How crystals that contain vanadium compare in net spin moment per atom and band gap

For 6 crystals that contain vanadium, we calculated the net spin moment per atom and band gap with PBEsol, using GPAW 26.7.0, and gathered the results in the table. The crystal structures were relaxed beforehand with r2SCAN, a different method from the one used for these values.

| crystal | structure | net moment per atom (μB) | band gap (eV) |
|---|---|---|---|
| VWO4 | Pnc2 | 0.420 | 0.0 |
| VBe12 | I4/mmm | 0.017 | 0.0 |
| LiVPO5 | Aem2 | 0.125 | 0.5 |
| Li6VBr7Cl | I4mm | 0.200 | 1.2 |
| Li6VBr4Cl4 | I4/mmm | 0.200 | 1.3 |
| Li6VCl8 | Fm-3m | 0.200 | 1.4 |

On average, the band gap is 1.3 eV for the 3 crystals that contain chlorine and 0.2 eV for the others. Sorting the crystals by band gap does not bring any clear order to their net spin moments per atom.

As a rule, the band gaps from PBEsol are smaller than measured values.